Below are net spin moment per atom and degree of spin polarisation near the Fermi level for 8 crystals of space group P4/mmm. All numbers come from our own LDA calculations in CP2K. The structures come from an earlier relaxation with PBEsol, a different method from the one used here.

| crystal | net moment per atom (μB) | degree of spin polarisation (%) |
|---|---|---|
| La2NiGeO6 | 0.1 | 29.3 |
| ScTiCu2 | 0.1 | 15.6 |
| MnAl2Cu | 0.6 | 6.3 |
| LaMnZn2 | 0.8 | 14.5 |
| MnAl | 1.2 | 43.1 |
| MnFeNi6 | 1.2 | 38.8 |
| Mn2ZnAl | 1.3 | 53.0 |
| FeNi | 1.6 | 46.3 |

The table shows the net spin moment per atom mostly following the degree of spin polarisation near the Fermi level: higher degree of spin polarisation near the Fermi level, larger net spin moment per atom. Compare La2NiGeO6 with LaMnZn2: the degree of spin polarisation near the Fermi level of La2NiGeO6 is higher (29.3 % against 14.5 %), and still its net spin moment per atom is smaller, at 0.1 μB against 0.8 μB. For the degree of spin polarisation near the Fermi level, Mn2ZnAl leads the table with 53.0 %, and MnAl2Cu comes last with 6.3 %.